## Computed distance to the site's neighbours and change in volume per atom for a set of point defects in crystals that contain platinum

For 14 point defects in crystals that contain platinum, the distance to the site's neighbours and change in volume per atom were calculated with EAM using LAMMPS 22 Jul 2025. The results are given in the table below.

| crystal | crystal structure | defect | mean distance to neighbours (Å) | change in volume (%) |
|---|---|---|---|---|
| AuPt7 | Fm-3m | 14.3% Pd | 2.780 | -0.613 |
| CuAgPt | P3m1 | 11.1% Au | 2.750 | 0.914 |
| FePt3 | P4/mmm | Al-doped, cell of 32 atoms | 2.744 | 0.883 |
| Cu4Ag3Pt | Pmm2 | 6.25% Pd | 2.717 | 0.573 |
| Co5PdPt4 | P4/mmm | 25% Au | 2.690 | 1.818 |
| CoCuPt2 | Pmmm | 6.25% Pd | 2.639 | 0.084 |
| Co3Cu3Pt2 | P-4m2 | 25% Ag | 2.596 | 2.289 |
| AlPt | P2_13 | Cu-doped, cell of 32 atoms | 2.594 | -0.654 |
| FeNi6Pt | P4/mmm | 4.17% Au | 2.593 | 1.837 |
| Fe3Ni5PdPt3 | Pmmm | 20% Cu | 2.555 | 0.936 |
| FeCo3Ni3Pt | P-4m2 | Cu-doped, cell of 32 atoms | 2.552 | 0.043 |
| Ni3Pt | Cmmm | 16.7% Cu | 2.537 | 0.517 |
| Co2Ni9Pt | P4/mmm | 5.56% Cu | 2.504 | 0.290 |
| Al2Pt | antifluorite | Fe-doped, cell of 48 atoms | 2.493 | -0.198 |

Of the crystals in the table, Co3Cu3Pt2 with 25% Ag had the largest change in volume per atom (2.289 %) and Cu-doped AlPt the smallest change in volume per atom (-0.654 %). Within this table, the distance to the site's neighbours could not be predicted from the change in volume per atom.